**Table of defect formation energy, maximum shift of a host atom and gap between filled and empty levels for point defects in crystals that contain rubidium**

This table holds 9 point defects in crystals that contain rubidium. Each row gives the defect formation energy, maximum shift of a host atom and gap between filled and empty levels, calculated with PBE in GPAW 26.7.0.

```
crystal,crystal structure,defect,defect formation energy (eV),max. shift of a host atom (Å),gap between filled and empty levels (eV)
Cs3RbCl4,Cmmm,"Cl interstitial, cell of 33 atoms",1.0,2.0,0.653
Rb2TeCl6,Fm-3m,"Te vacancy, cell of 35 atoms",6.6,1.1,0.182
RbLuS2,R-3m,"S interstitial, cell of 29 atoms",1.5,1.0,2.422
CsRbGa2S4,C2,"Rb vacancy, cell of 31 atoms",3.5,0.3,0.000
CsRbI2,R-3m,"Rb vacancy, cell of 27 atoms",4.2,0.3,0.000
Rb2SnF6,P-3,"Rb vacancy, cell of 26 atoms",6.9,0.2,0.000
CsRbZrCl6,F-43m,"Rb vacancy, cell of 35 atoms",5.2,0.1,0.000
RbF,rock salt,"F vacancy, cell of 31 atoms",0.7,0.1,0.066
RbKH2,R-3m,"K-on-Rb antisite, cell of 28 atoms",-0.1,0.1,3.156
```

The gap between filled and empty levels and the defect formation energy tend to move in opposite directions. A larger gap between filled and empty levels usually goes with a lower defect formation energy. An exception is the Te vacancy in Rb2TeCl6 against the Rb vacancy in CsRbGa2S4. Its gap between filled and empty levels is larger (0.182 eV against 0.000 eV), yet its defect formation energy is higher (6.6 eV against 3.5 eV). The K-on-Rb antisite in RbKH2 shows the lowest defect formation energy, -0.1 eV. The Rb vacancy in Rb2SnF6 shows the highest, 6.9 eV.

Here the defects are neutral. We give their energies for atoms exchanged with the pure elements.